# Calculated lattice parameter a and band gap of crystals of space group R3 that contain selenium

All entries are calculated values: the lattice parameter a and band gap of 10 crystals of space group R3 that contain selenium, computed with LDA using VASP.

| crystal | a (Å) | band gap (eV) |
|---|---|---|
| Cd6TeSe5 | 7.45 | 0.431 |
| Hg6TeSe5 | 7.52 | 0.000 |
| AlGa2InSe6 | 6.52 | 0.000 |
| Mg6TeSe5 | 7.33 | 2.308 |
| Al3GaSe6 | 6.37 | 0.684 |
| ScAlGa2Se6 | 6.48 | 0.616 |
| Li7TaSe6 | 7.05 | 0.698 |
| Al2GaInSe6 | 6.49 | 0.233 |
| Zn6TeSe5 | 6.90 | 1.153 |
| Li2NbOsSe6 | 6.40 | 0.000 |

With 7.52 Å, Hg6TeSe5 has the largest lattice parameter a of all entries, whereas the lattice parameter a of Al3GaSe6, 6.37 Å, is the smallest. Lattice parameter a and band gap do not appear to be related in any clear way here.